## Screening of crystals that contain titanium: minimum direct gaps

Calculations with LDA in Elk 10.4.9 provided the minimum direct gaps of 19 crystals that contain titanium, which are presented in the following table. The calculations were performed on structures that had been relaxed with PBE beforehand. The mean atomic mass is determined by the formula of each crystal and is therefore independent of the calculations.

```json
[
  {"crystal": "TiC", "structure": "zinc blende", "minimum direct gap (eV)": 0.37, "mean atomic mass (u)": 29.94},
  {"crystal": "TiSi2C3", "structure": "P6_3mc", "minimum direct gap (eV)": 1.06, "mean atomic mass (u)": 23.34},
  {"crystal": "TiGeO4", "structure": "Cmmm", "minimum direct gap (eV)": 1.07, "mean atomic mass (u)": 30.75},
  {"crystal": "TiNiSn", "structure": "half-Heusler", "minimum direct gap (eV)": 1.16, "mean atomic mass (u)": 75.09},
  {"crystal": "Ti3Pt3SiGe2", "structure": "P3m1", "minimum direct gap (eV)": 1.28, "mean atomic mass (u)": 100.24},
  {"crystal": "TiPtSn", "structure": "half-Heusler", "minimum direct gap (eV)": 1.43, "mean atomic mass (u)": 120.55},
  {"crystal": "PbTiO3", "structure": "cubic perovskite", "minimum direct gap (eV)": 1.60, "mean atomic mass (u)": 60.61},
  {"crystal": "HfTiPb2O6", "structure": "P4/mmm", "minimum direct gap (eV)": 1.63, "mean atomic mass (u)": 73.68},
  {"crystal": "ZrTiPb2O6", "structure": "P4/mmm", "minimum direct gap (eV)": 1.63, "mean atomic mass (u)": 64.95},
  {"crystal": "TiO2", "structure": "P4_2/mnm", "minimum direct gap (eV)": 1.75, "mean atomic mass (u)": 26.62},
  {"crystal": "BaSrTi2O6", "structure": "P4/mmm", "minimum direct gap (eV)": 1.76, "mean atomic mass (u)": 41.67},
  {"crystal": "BaTiO3", "structure": "cubic perovskite", "minimum direct gap (eV)": 1.80, "mean atomic mass (u)": 46.64},
  {"crystal": "Ba2TiSnO6", "structure": "P4/mmm", "minimum direct gap (eV)": 1.93, "mean atomic mass (u)": 53.72},
  {"crystal": "Rb2TiCl6", "structure": "Fm-3m", "minimum direct gap (eV)": 2.06, "mean atomic mass (u)": 47.94},
  {"crystal": "ZrTiO4", "structure": "Cmmm", "minimum direct gap (eV)": 2.12, "mean atomic mass (u)": 33.85},
  {"crystal": "BaTiO3", "structure": "P4mm", "minimum direct gap (eV)": 2.27, "mean atomic mass (u)": 46.64},
  {"crystal": "Ba2TiSnO6", "structure": "Fm-3m", "minimum direct gap (eV)": 2.69, "mean atomic mass (u)": 53.72},
  {"crystal": "PbTiO3", "structure": "P4mm", "minimum direct gap (eV)": 2.80, "mean atomic mass (u)": 60.61},
  {"crystal": "BaTiO3", "structure": "R3m", "minimum direct gap (eV)": 2.98, "mean atomic mass (u)": 46.64}
]
```

For the crystals listed, minimum direct gap and mean atomic mass appear to be unrelated, at least in any clear way. With a minimum direct gap of 2.98 eV, BaTiO3 (R3m) stands at the top of the set. TiC stands at the bottom, with 0.37 eV. Of the crystals in the table, 13 contain oxygen. Their minimum direct gap averages 2.00 eV, against 1.23 eV for the others.